The ionisation energy, surface energy and electron affinity of 17 films that contain bismuth, calculated at the PBE level with GPAW, are listed in the table.

```
crystal          crystal structure    film  ionisation energy (eV)  surface energy (J/m²)  electron affinity (eV)
Rb3Bi(0001)               P6_3/mmc  11.6 Å                     2.2                   0.15                   2.101
NaBiS2(11-20)                 R-3m   8.1 Å                     4.8                   0.34                   2.971
SrMg2Bi2(11-20)              P-3m1   4.8 Å                     4.4                   0.44                   3.118
SrCa2BiP(110)               P4/mmm   9.2 Å                     3.6                   0.38                   3.373
CaMg2Bi2(11-20)              P-3m1   9.6 Å                     4.1                   0.51                   3.460
BiSbTe2Se(010)                  Cm   4.2 Å                     5.0                   0.15                   3.569
YPtBi(110)            half-Heusler  11.9 Å                     3.6                   0.99                   3.596
GaBi(110)              zinc blende   4.6 Å                     4.4                   0.27                   3.801
Ga3BiAs2(100)                I-4m2   4.2 Å                     4.4                   0.35                   3.826
ZnBi(001)                     Pbca   8.5 Å                     4.1                   0.15                   3.860
CdBiS2Br(100)                 C2/m  13.3 Å                     5.1                   0.29                   4.303
AlInBiSb(11-20)                R3m   6.9 Å                     4.5                   0.39                   4.444
BiSbTe2S(010)                 C2/m   6.3 Å                     4.6                   0.33                   4.524
NbSi2BiO8(100)               I-4m2   6.9 Å                     6.6                   0.39                   4.559
BiAsO4(001)                 I4_1/a   8.9 Å                     7.3                   0.43                   4.773
BiVO4(001)                  I4_1/a   8.8 Å                     7.2                   0.34                   5.313
LiBiO3(11-20)                 R-3c   5.5 Å                     6.7                   0.98                   6.328
```

The surface energy and the electron affinity of the listed crystals do not appear to be correlated in any clear way. YPtBi(110) and LiBiO3(11-20) have nearly the same surface energy (0.99 J/m² and 0.98 J/m²) but clearly different electron affinities (3.596 eV and 6.328 eV).